Crystals that contain rhodium: elastic constant C11, basal-plane Drude plasma energy and density from calculation

The table below lists the elastic constant C11, basal-plane Drude plasma energy and density of 17 crystals that contain rhodium, all calculated with r2SCAN in the unnamed plane-wave code.

```json
[
  {"crystal": "LaGa3Rh", "structure": "I4mm", "C11 (GPa)": 133.44, "basal-plane Drude plasma energy (eV)": 5.4, "density (g/cm³)": 7.58},
  {"crystal": "AlNiRh", "structure": "P3m1", "C11 (GPa)": 335.75, "basal-plane Drude plasma energy (eV)": 6.2, "density (g/cm³)": 8.19},
  {"crystal": "Al2RhIr", "structure": "P4/mmm", "C11 (GPa)": 356.07, "basal-plane Drude plasma energy (eV)": 4.5, "density (g/cm³)": 10.90},
  {"crystal": "AlRh", "structure": "NiAs type", "C11 (GPa)": 280.49, "basal-plane Drude plasma energy (eV)": 6.0, "density (g/cm³)": 7.78},
  {"crystal": "AgRhRu2", "structure": "P3m1", "C11 (GPa)": 443.83, "basal-plane Drude plasma energy (eV)": 7.6, "density (g/cm³)": 11.85},
  {"crystal": "RhRu3", "structure": "P-6m2", "C11 (GPa)": 577.85, "basal-plane Drude plasma energy (eV)": 8.1, "density (g/cm³)": 12.44},
  {"crystal": "AgRhIr2", "structure": "P3m1", "C11 (GPa)": 486.18, "basal-plane Drude plasma energy (eV)": 7.8, "density (g/cm³)": 16.74},
  {"crystal": "PtRhRu2", "structure": "I4/mmm", "C11 (GPa)": 504.93, "basal-plane Drude plasma energy (eV)": 8.9, "density (g/cm³)": 14.87},
  {"crystal": "TaAl2Rh", "structure": "P4/mmm", "C11 (GPa)": 274.12, "basal-plane Drude plasma energy (eV)": 5.9, "density (g/cm³)": 9.28},
  {"crystal": "PtRhRu2", "structure": "P4mm", "C11 (GPa)": 595.80, "basal-plane Drude plasma energy (eV)": 8.8, "density (g/cm³)": 14.84},
  {"crystal": "PtRhMo2", "structure": "P4mm", "C11 (GPa)": 508.68, "basal-plane Drude plasma energy (eV)": 6.5, "density (g/cm³)": 13.53},
  {"crystal": "Al2RhIr", "structure": "P3m1", "C11 (GPa)": 307.99, "basal-plane Drude plasma energy (eV)": 7.0, "density (g/cm³)": 10.04},
  {"crystal": "Cu2PtRh", "structure": "P4mm", "C11 (GPa)": 335.20, "basal-plane Drude plasma energy (eV)": 6.0, "density (g/cm³)": 13.51},
  {"crystal": "TaRhRu2", "structure": "P4/mmm", "C11 (GPa)": 418.73, "basal-plane Drude plasma energy (eV)": 7.1, "density (g/cm³)": 13.94},
  {"crystal": "AlRh", "structure": "P3m1", "C11 (GPa)": 269.29, "basal-plane Drude plasma energy (eV)": 7.1, "density (g/cm³)": 7.51},
  {"crystal": "TiAl2Rh", "structure": "P4/mmm", "C11 (GPa)": 223.59, "basal-plane Drude plasma energy (eV)": 5.3, "density (g/cm³)": 5.77},
  {"crystal": "Al2CuRh", "structure": "P3m1", "C11 (GPa)": 212.12, "basal-plane Drude plasma energy (eV)": 6.4, "density (g/cm³)": 6.55}
]
```

LaGa3Rh has the lowest elastic constant C11 in the set, 133.44 GPa, while that of PtRhRu2 (P4mm) is the highest, at 595.80 GPa. As a rule, though not without exceptions, the density is higher where the elastic constant C11 is higher. One pair that goes against it is RhRu3 and AgRhIr2. Although RhRu3 has the higher elastic constant C11, 577.85 GPa compared with 486.18 GPa, its density of 12.44 g/cm³ is lower than the 16.74 g/cm³ of AgRhIr2.